The table below lists the calculated Young's modulus, refractive index, formation energy and Poisson's ratio of 7 crystals that contain sodium. All values were obtained with LDA in VASP 6.6.1.

```
crystal,Young's modulus (GPa),long-wavelength refractive index,formation energy (eV/atom),Poisson's ratio
KNaTe (P4/nmm),27.79,2.1,-1.017,0.2789
Na2Se (antifluorite),41.82,2.0,-1.074,0.2568
NaLi3O2 (Pn-3m),54.72,1.7,-1.821,0.3845
NaBiF4 (R-3m),72.74,1.7,-2.714,0.2939
NaLi2As (Heusler),73.45,2.8,-0.652,0.1945
Na5Li3Te4 (P-43m),30.96,2.1,-0.938,0.2936
NaTaO2 (P6_3/mmc),299.38,2.7,-2.605,0.2214
```

When the crystals are compared pairwise, the one with the higher Poisson's ratio mostly has the lower refractive index. Against this trend, Na5Li3Te4 has a higher Poisson's ratio than Na2Se (0.2936 versus 0.2568), and still the refractive index of Na5Li3Te4 is higher: 2.1 against 2.0.